The following table covers 10 crystals of space group C2 and gives their band gaps as calculated with PBE in FLEUR. The calculations do not produce the mean atomic mass. The formula determines it.

| crystal | mean atomic mass (u) | band gap (eV) |
|---|---|---|
| V3Al3Bi2Sb | 85.9 | 0.00 |
| Al8Cu2PtRu | 53.3 | 0.00 |
| CuAuSn4Pb4 | 156.4 | 0.00 |
| Ti4Si7Ge | 38.4 | 0.00 |
| TeSe2 | 95.2 | 0.54 |
| Cd4P6ICl | 66.5 | 1.09 |
| Y2Sc2AlInN6 | 41.1 | 1.10 |
| Na2BiSbO4 | 55.1 | 1.22 |
| ScInN2 | 46.9 | 1.72 |
| Ge2Se3S | 69.0 | 1.74 |

In this set the mean atomic mass does not follow the band gap in any clear way. The band gaps here come from PBE, which usually gives values smaller than measured ones. Calculations of this kind do not show whether all of these crystals can be made, and some of them exist only on paper.